# Table of substitution energy and density of states near the Fermi level for point defects in crystals that contain aluminium

The values below are substitution energy and density of states near the Fermi level of 7 point defects in crystals that contain aluminium, computed with BEEF-vdW as implemented in VASP.

| crystal | crystal structure | defect | substitution energy (eV) | DOS within 0.4 eV of the Fermi level (states/eV per atom) |
|---|---|---|---|---|
| AlNi7 | Fm-3m | Cd-doped, cell of 32 atoms | 2.36 | 1.299 |
| Al | fcc | Sb-doped, cell of 36 atoms | 1.14 | 0.399 |
| AlCo | CsCl type | Ge-doped, cell of 32 atoms | 1.10 | 0.594 |
| AlCo2Si2 | P-3m1 | As-doped, cell of 45 atoms | 1.05 | 0.337 |
| Al2Pt | antifluorite | Zn-doped, cell of 24 atoms | 0.74 | 0.400 |
| AlRh | CsCl type | Pt-doped, cell of 32 atoms | 0.53 | 0.416 |
| NbAlCo2 | Heusler | Fe-doped, cell of 32 atoms | 0.22 | 0.427 |

Sorting by density of states near the Fermi level gives no clear order in substitution energy. The substitution energy ranges from 0.22 eV for Fe-doped NbAlCo2 to 2.36 eV for Cd-doped AlNi7. The defects are neutral, and their energies refer to atoms exchanged with the pure elements.